# Crystals that contain chromium and their calculated maximum atomic spin moment and band gap on the k-point mesh

The table below lists the maximum atomic spin moment and band gap on the k-point mesh of 19 crystals that contain chromium, calculated with r2SCAN in VASP 6.6.1. Prior to these calculations, the crystal structures were relaxed with PBE+U. Zero stands for any gap under 0.1 eV.

| crystal | structure | max. spin moment of an atom (μB) | gap on the k-point mesh (eV) |
|---|---|---|---|
| Sr2CrSO6 | I4/m | 3.6 | 0.41 |
| Rb3Cr5O9 | P31m | 3.1 | 0.73 |
| Na3Cr2BiO6 | C2/m | 2.9 | 1.37 |
| MgCr8Co3O16 | P-4m2 | 2.9 | 1.63 |
| Li2ZnCrF7 | Ima2 | 2.9 | 3.14 |
| Li2CrF5 | C2/c | 2.9 | 2.61 |
| Mg2CrAsO6 | Cmcm | 2.9 | 0.26 |
| NaV2Cr3O8 | Cm | 2.9 | 0.00 |
| CrNiAgF6 | C2/c | 2.9 | 1.91 |
| CrBiSbO5 | P-1 | 2.9 | 0.70 |
| SrCrAlO4 | C2 | 2.8 | 0.30 |
| Cr2NiAg3O6 | C2/m | 2.8 | 0.00 |
| Mg4Cr2O7 | Cmce | 2.8 | 2.16 |
| Na2LiCrO3 | P4_2/mnm | 2.8 | 0.60 |
| Ba2Cr2O5 | Pbam | 2.8 | 0.50 |
| Y2TiCrO7 | Cmc2_1 | 2.0 | 0.43 |
| CrTl5F9 | Pmc2_1 | 2.0 | 0.24 |
| Ca3Cr2O7 | Cmc2_1 | 1.9 | 0.44 |
| Ba2CrO4 | Pnma | 1.8 | 1.42 |

A mean band gap on the k-point mesh of 2.12 eV is found for the 3 crystals that contain lithium, compared with 0.78 eV for the rest of the table. There is no evident relation in this table between the maximum atomic spin moment of a crystal and its band gap on the k-point mesh.

Calculations of this kind do not establish whether all of these crystals can be synthesised, and some of them exist only on paper.